Here are 9 crystals that contain niobium with their c-axis product of resistivity and mean free path, Drude plasma energy and density of states near the Fermi level. The values come from r2SCAN calculations run in the unnamed plane-wave code. The mean atomic mass isn't a calculated result. It follows directly from the formula.

| crystal | c-axis product of resistivity and mean free path (×10⁻¹⁶ Ω m²) | mean atomic mass (u) | Drude plasma energy (eV) | DOS within 0.2 eV of the Fermi level (states/eV per atom) |
|---|---|---|---|---|
| HfNbN (P3m1) | 25.643 | 95.1 | 2.8 | 0.2 |
| NbP (WC type) | 32.573 | 61.9 | 2.2 | 0.2 |
| Ti2NbC2N (I4mm) | 11.384 | 37.8 | 5.9 | 0.3 |
| NbGaN2 (P3m1) | 13.102 | 47.7 | 3.6 | 0.4 |
| NbAlN2 (P3m1) | 14.072 | 37.0 | 3.2 | 0.4 |
| TiNbAl2 (I4/mmm) | 10.998 | 48.7 | 4.7 | 0.6 |
| TiNb2Ru3 (P4/mmm) | 6.986 | 89.5 | 5.3 | 0.9 |
| NbRuN2 (P-6m2) | 6.102 | 55.5 | 4.3 | 1.0 |
| TiNb3 (P4/mmm) | 5.941 | 81.6 | 6.9 | 1.6 |

Taking the 4 crystals that contain titanium as one group, their mean density of states near the Fermi level is 0.8 states/eV per atom, while the other crystals average 0.4 states/eV per atom. Broadly, the crystals with a higher density of states near the Fermi level are the ones with a smaller c-axis product of resistivity and mean free path, though there are exceptions. NbAlN2 and Ti2NbC2N go against it. The density of states near the Fermi level of NbAlN2 is higher than that of Ti2NbC2N (0.4 states/eV per atom and 0.3 states/eV per atom), but the c-axis product of resistivity and mean free path of NbAlN2 is larger: 14.072 ×10⁻¹⁶ Ω m² compared with 11.384 ×10⁻¹⁶ Ω m².